### Computed elastic constant C11, elastic constant C13 and lattice parameter a of selected crystals of space group P4/mmm that contain selenium

Listed are 18 crystals of space group P4/mmm that contain selenium together with their elastic constant C11, elastic constant C13 and lattice parameter a. The values were calculated in SevenNet with SevenNet-l3i5.

| crystal | C11 (GPa) | C13 (GPa) | a (Å) |
|---|---|---|---|
| Nd2Ti2SeO5 | 274.67 | 60.71 | 4.010 |
| Cd2SeS | 104.43 | 48.12 | 3.987 |
| VPbSeO2 | 190.14 | 42.54 | 3.965 |
| TlBiSeO | 92.96 | 40.34 | 4.122 |
| KLaHf2Se6 | 117.39 | 39.16 | 5.204 |
| TiPbSeO2 | 264.61 | 34.55 | 4.001 |
| Ca2ZnCdSe4 | 95.29 | 32.84 | 5.795 |
| SnPbSeO2 | 185.79 | 32.33 | 4.184 |
| CaRuSeO2 | 231.78 | 29.94 | 3.897 |
| BaSn2PbSe6 | 6.55 | 29.58 | 5.234 |
| SrCaCu2Se4 | 75.27 | 28.80 | 4.783 |
| TlBiSeS | 64.57 | 28.71 | 4.307 |
| MgPbSeS | 94.88 | 24.43 | 4.131 |
| Sn2SeS | 82.84 | 21.94 | 4.208 |
| NbSeF2 | 249.33 | 15.64 | 4.184 |
| LiInSe | 36.19 | 14.73 | 3.722 |
| InAuSe | 78.33 | 6.27 | 3.778 |
| InAgSe | 44.11 | 3.94 | 3.803 |

Of all entries, the lattice parameter a is largest for Ca2ZnCdSe4 and smallest for LiInSe, the values being 5.795 Å and 3.722 Å respectively. Comparing the elastic constant C13 with the lattice parameter a across the table reveals no evident trend.